### Table of density and volume per atom: elemental crystals

The table lists 9 elemental crystals with their density and volume per atom, all calculated with BLYP in GPAW.

\begin{tabular}{lrrr}
\hline
crystal & structure & density (g/cm³) & volume per atom (Å³) \\
\hline
C & diamond & 3.43 & 5.8 \\
C & P6\_3/mmc & 3.43 & 5.8 \\
Ru & hcp & 11.70 & 14.3 \\
Mo & bcc & 9.73 & 16.4 \\
As & Pm-3m & 5.66 & 22.0 \\
Ge & diamond & 4.74 & 25.5 \\
Y & hcp & 4.37 & 33.8 \\
Te & Pm-3m & 5.95 & 35.6 \\
Sn & diamond & 5.03 & 39.2 \\
\hline
\end{tabular}

In this table the density and the volume per atom show no clear relation. Density equals the mean atomic mass divided by the volume per atom. With the mass in u and the volume in Å³, multiplying by 1.6605 gives the density in g/cm³. With BLYP, calculated volumes are usually slightly too large. The densities are therefore slightly too low.